# Table of maximum atomic spin moments for crystals that contain fluorine

For 9 crystals that contain fluorine, the maximum atomic spin moments listed here were obtained from calculations with PBE+U, carried out in GPAW 26.7.0. The crystal structures had previously been relaxed with PBEsol, and these calculations were made on the relaxed structures. The mean atomic mass is not a result of the calculations. It follows directly from the chemical formula.

```
crystal,max. spin moment of an atom (μB),mean atomic mass (u)
Li2MnF6 (Cmmm),2.9,20.3
Li2MnF6 (P-42_1m),3.3,20.3
Li2MnF4 (Cmmm),4.6,20.7
NaMnF4 (Cmmm),3.8,25.7
KNaFeF4 (I4mm),3.6,27.7
InCuF4 (R-3m),0.0,42.4
Cs2LiMnF6 (Fm-3m),3.9,44.2
Cu2AgF3 (P-3m1),0.1,48.7
CsMnF3 (cubic perovskite),4.6,49.0
```

Taking separately the 6 crystals that contain manganese, one obtains a mean maximum atomic spin moment of 3.8 μB. The remaining crystals give 1.2 μB. The maximum atomic spin moment and the mean atomic mass do not appear to be related in any systematic way here.